The formation energy and mean nearest-neighbour distance in this table belong to 10 crystals that contain selenium and result from calculations with PBEsol in GPAW 26.7.0. Unlike the other columns, the mean atomic mass comes from the chemical formula, not from a calculation.

| crystal | structure | mean atomic mass (u) | formation energy (eV/atom) | mean nearest-neighbour distance (Å) |
|---|---|---|---|---|
| BeSe | wurtzite | 43.99 | -0.8017 | 2.22 |
| Ta2Se3 | P2_1/m | 119.76 | -0.7980 | 2.56 |
| Zn3Be3Se5S | P3m1 | 54.17 | -0.7278 | 2.28 |
| LiAsSe2 | Cc | 59.95 | -0.5604 | 2.47 |
| Pb6SeS5 | P2/m | 123.54 | -0.5494 | 2.95 |
| SnPb3Se2S2 | Pmm2 | 120.30 | -0.5122 | 2.86 |
| Fe2SeS | Pmc2_1 | 55.68 | -0.3123 | 2.19 |
| Cu2HgSnSe2S2 | Fmm2 | 83.56 | -0.3024 | 2.37 |
| PdSe2 | Pa-3 | 88.12 | -0.2946 | 2.49 |
| ZnCu2GeTeSe3 | P1 | 78.70 | -0.2854 | 2.41 |

The mean nearest-neighbour distance ranges from 2.19 Å for Fe2SeS up to 2.95 Å for Pb6SeS5. Sort the table by mean nearest-neighbour distance, and the mean atomic mass mostly increases along with it. LiAsSe2 does not fit this tendency: its mean nearest-neighbour distance is larger than that of Cu2HgSnSe2S2 (2.47 Å against 2.37 Å), yet its mean atomic mass is lower, 59.95 u against 83.56 u.